**Computed minimum optical phonon frequency, lattice parameter c and band gap across crystals of space group R-3 that contain oxygen**

We calculated the minimum optical phonon frequency, lattice parameter c and band gap for 9 crystals of space group R-3 that contain oxygen using r2SCAN+rVV10 in the unnamed code, and the results are gathered in the table.

| crystal | min. optical phonon at Γ (cm⁻¹) | c (Å) | band gap (eV) |
|---|---|---|---|
| Ba2TaBiO6 | 24.28 | 14.649 | 2.9 |
| La2SnPbO6 | 82.85 | 14.377 | 2.5 |
| La2ZrPbO6 | 70.66 | 14.647 | 2.6 |
| Ba2LaTaO6 | 33.84 | 14.735 | 4.2 |
| La2HfPbO6 | 71.83 | 14.537 | 2.5 |
| MgSiO3 | 293.47 | 13.521 | 7.1 |
| Li2NbBiO6 | 119.32 | 14.226 | 2.0 |
| La2TiPbO6 | 60.10 | 13.866 | 2.3 |
| GaInO3 | 138.42 | 14.060 | 2.5 |

As a rough rule in this set, the larger the lattice parameter c, the lower the minimum optical phonon frequency, with some pairs breaking the pattern. The trend does not hold for La2SnPbO6 compared with La2TiPbO6. Although La2SnPbO6 has the larger lattice parameter c, 14.377 Å against 13.866 Å, its minimum optical phonon frequency of 82.85 cm⁻¹ is higher than the 60.10 cm⁻¹ of La2TiPbO6. Of all entries, MgSiO3 has the highest minimum optical phonon frequency (293.47 cm⁻¹) and Ba2TaBiO6 has the lowest minimum optical phonon frequency (24.28 cm⁻¹). A mean minimum optical phonon frequency of 63.86 cm⁻¹ is found for the 5 crystals that contain lanthanum, against 143.87 cm⁻¹ for the remaining ones. The series La2TiPbO6 60.10 cm⁻¹, La2ZrPbO6 70.66 cm⁻¹, La2HfPbO6 71.83 cm⁻¹ replaces one element by the next one down its group each time. The minimum optical phonon frequency increases at each step.